This table summarizes calculated values of volume per atom, effective electron mass and electronic permittivity for 6 crystals of four elements. Each value comes from PBEsol, as implemented in the unnamed plane-wave code.

```
crystal     structure  volume per atom (Å³)  electron mass (mₑ)  electronic relative permittivity
Sc2GeSnO7          Cm                 13.28               0.505                               4.0
Ba2SrCaO8        Immm                 14.56               0.657                               3.6
LaLuAl2O6      P4/mmm                 10.24               0.491                               4.8
B3PC6N2            P1                  6.60               0.413                               6.7
Al2Ga2SnO8       C2/m                 11.21               0.316                               3.6
Ag5PS4Cl2        Amm2                 20.52               0.222                               7.0
```

The volume per atom does not follow the electronic permittivity in any recognizable way across these crystals. In terms of volume per atom, the table spans from B3PC6N2, at 6.60 Å³, up to Ag5PS4Cl2, at 20.52 Å³.